## Table of band gaps for crystals that contain oxygen

In this exercise we look at 15 crystals that contain oxygen. Their band gaps were calculated with PBE+U, using SIESTA, and are listed in the table. Structures were not relaxed with the method used here but earlier, with r2SCAN. Unlike the other columns, the mean atomic mass is not calculated but taken from the formula.

```
crystal            structure  band gap (eV)  mean atomic mass (u)
CrHO2                 Pmn2_1            2.2                 21.25
Mg2ZrSiO6                 R3            4.7                 26.39
CaTiO3                I4/mcm            2.6                 27.19
MnO2                  P4_2nm            0.7                 28.98
SrZrAl2O6              I-42m            2.8                 32.88
SrAl2SnO6              I-42m            1.0                 35.63
HfTi3O8                 Cmmm            2.2                 37.51
AlInCu2O4               P2/m            1.2                 41.61
ScInCu2O4               P2/m            1.5                 43.86
LaTiNO2                 Pmma            1.1                 46.56
GaInCu2O4               P2/m            0.7                 46.95
ZrHf2GeO8               Pmm2            3.9                 54.07
LaZrNO2                 Pmma            1.4                 55.23
Ba3HfTi2O9              Amm2            2.9                 55.35
PbZrO3      cubic perovskite            2.3                 69.28
```

A mean band gap of 3.0 eV is found for the 5 crystals that contain zirconium, and one of 1.6 eV for the others. Sorting by mean atomic mass does not bring the band gap into any recognisable order for this set.